Calculated values (PBE, FLEUR MaX-R8.1) of the band gaps are tabulated for 8 crystals that contain hafnium. The crystal structures had been relaxed beforehand with LDA. Mean atomic masses are taken from the formulas, not from the calculations.

| crystal | band gap (eV) | mean atomic mass (u) |
|---|---|---|
| Hf2AsC (R-3m) | 0.000 | 110.98 |
| HfTiPb2O6 (P4/mmm) | 1.649 | 73.68 |
| Sr2HfSnO6 (P4/mmm) | 3.130 | 56.84 |
| ZrHf2TiN4 (Cm) | 0.000 | 69.01 |
| ZrHfPb2 (Pmma) | 0.000 | 171.03 |
| Hf3TiO8 (Pmm2) | 2.589 | 59.28 |
| Sr2HfSnO6 (I4/m) | 4.534 | 56.84 |
| HfMn2 (P6_3/mmc) | 0.000 | 96.12 |

As a rule, the band gap falls as the mean atomic mass rises in this table. Against the tendency, the band gap of HfTiPb2O6 is larger than that of ZrHf2TiN4 (1.649 eV against 0.000 eV), although HfTiPb2O6 has the higher mean atomic mass (73.68 u against 69.01 u).